## Films that contain tantalum compared by mean nearest-neighbour distance and surface energy

With PET-OMat-S in UPET, we calculate the mean nearest-neighbour distance and surface energy of 16 films that contain tantalum and list them below.

| crystal | crystal structure | film | mean nearest-neighbour distance (Å) | surface energy (J/m²) |
|---|---|---|---|---|
| Ta2NbC3(001) | Immm | 4.7 Å | 2.19 | 3.1 |
| TiTaC(11-20) | P3m1 | 4.6 Å | 2.06 | 2.8 |
| TaMo4(0001) | R-3m | 9.1 Å | 2.59 | 2.8 |
| TaSi3C4(11-20) | P3m1 | 7.8 Å | 1.87 | 2.1 |
| HfTa2NbC4(010) | C2/m | 6.3 Å | 2.13 | 3.0 |
| TiTaC2(11-20) | R-3m | 7.8 Å | 2.13 | 3.3 |
| LiTaO3(010) | Cmcm | 7.5 Å | 1.89 | 2.7 |
| TaMo(100) | Cmmm | 9.6 Å | 2.70 | 3.0 |
| TaNbC2(11-20) | P-6m2 | 5.5 Å | 2.08 | 1.9 |
| TaNb2C3(10-10) | P-3m1 | 5.4 Å | 2.07 | 2.9 |
| TaCo2(10-10) | P6_3/mmc | 8.3 Å | 2.45 | 2.6 |
| TaAlGa2(100) | I-4m2 | 7.6 Å | 2.70 | 1.6 |
| TaVP2(100) | Imm2 | 4.9 Å | 2.39 | 2.5 |
| TaMn2(10-10) | P6_3/mmc | 12.3 Å | 2.47 | 2.9 |
| TaN(11-20) | WC type | 4.4 Å | 2.11 | 2.6 |
| Ta6V7(10-11) | R-3m | 12.8 Å | 2.59 | 2.6 |

Across the table, the surface energy and the mean nearest-neighbour distance vary without a clear pattern between them.